Scope: 11 crystals of space group I-42m. Quantities: volume per atom and formation energy. All were calculated with PBE in VASP.

```
crystal	volume per atom (Å³)	formation energy (eV/atom)
Na3PS4	26.36	-0.839
Mg2ZnCdS4	22.98	-1.064
TbNi4Pb6	21.98	-0.013
Pr3Fe4Ge4	18.74	-0.436
SmMn2Ni4Ge4	15.99	-0.303
V6Pd16Ge7	15.63	-0.300
NaLaPb2O6	15.00	-1.559
SrCaSn2O6	13.38	-2.197
LiLaSn2O6	13.07	-2.064
BaZrAl2O6	11.09	-2.878
MgBe3O4	8.14	-2.638
```

Na3PS4 has the largest volume per atom in the table, at 26.36 Å³. MgBe3O4 has the smallest, at 8.14 Å³. In most cases, a higher formation energy goes with a larger volume per atom. V6Pd16Ge7 and Mg2ZnCdS4 do not fit. With -0.300 eV/atom against -1.064 eV/atom, V6Pd16Ge7 has the higher formation energy. Its volume per atom, 15.63 Å³, is nonetheless smaller than that of Mg2ZnCdS4, 22.98 Å³. The same kind of exception occurs for TbNi4Pb6 and Na3PS4. TbNi4Pb6 has the higher formation energy, -0.013 eV/atom compared with -0.839 eV/atom. Its volume per atom, however, is smaller, 21.98 Å³ compared with 26.36 Å³. The 5 crystals that contain oxygen have a mean volume per atom of 12.14 Å³. The others average 20.28 Å³.